Here you find 6 crystals of space group F-43m that contain platinum. For each of them, the elastic constant C11, elastic constant C12, lattice parameter a and minimum optical phonon frequency were calculated with SevenNet-l3i5 in SevenNet 0.13.0, and the table shows the results.

```
crystal   C11 (GPa)  C12 (GPa)  a (Å)  min. optical phonon at Γ (cm⁻¹)
GdCdHgPt       83.8      71.06  7.080                             48.8
InCuPtSn       87.8     116.85  6.655                             34.8
CuAuPtSn       93.0     126.23  6.483                             64.6
Fe2PtSn       120.7     136.16  6.208                             32.9
CuPdPtSn      113.5     157.29  6.348                             94.2
Cu2AuPt       121.4     159.75  6.187                            109.0
```

With 7.080 Å, the lattice parameter a of GdCdHgPt is the largest in this table. The lattice parameter a of Cu2AuPt, 6.187 Å, is the smallest. Ranked by lattice parameter a and ranked by elastic constant C11, the crystals come out in opposite orders, with no exceptions.